For 9 crystals that contain tantalum I ran PBE calculations in VASP 6.6.1. The table shows the resulting volume per atom and density of states near the Fermi level. I didn't compute the mean atomic mass. It is simply worked out from the formula.

```
crystal     structure  mean atomic mass (u)  volume per atom (Å³)  DOS within 0.2 eV of the Fermi level (states/eV per atom)
TiTa2Nb2N5       C2/m                  66.6                10.615                                                       0.36
TiTaSi2Ge2       F222                  71.7                15.342                                                       0.30
Ta2Nb4CN2          C2                  85.9                13.687                                                       0.33
TaC         NiAs type                  96.5                11.826                                                       0.42
Ta2WGe6          C222                 109.1                16.111                                                       0.30
Hf3TaNbMn         R3m                 144.0                19.184                                                       0.81
TaVW2            P2/m                 149.9                15.960                                                       0.83
Ta5NbSb2        P-4m2                 155.1                18.583                                                       0.38
TaW              Cmme                 182.4                17.087                                                       0.71
```

- I see a tendency for a higher mean atomic mass to come with a larger volume per atom, with a few entries that don't follow it.
- I'd point to TaC and TiTaSi2Ge2 as one exception. The mean atomic mass is 96.5 u for TaC and 71.7 u for TiTaSi2Ge2, while the volume per atom is 11.826 Å³ for TaC and 15.342 Å³ for TiTaSi2Ge2, so the volume per atom of TaC is smaller despite its higher mean atomic mass.
- TaW and Hf3TaNbMn break the trend as well. TaW has the higher mean atomic mass of the two (182.4 u vs. 144.0 u), but its volume per atom of 17.087 Å³ is smaller than the 19.184 Å³ I get for Hf3TaNbMn.
- I get the largest volume per atom for Hf3TaNbMn, 19.184 Å³, and the smallest volume per atom for TiTa2Nb2N5, 10.615 Å³.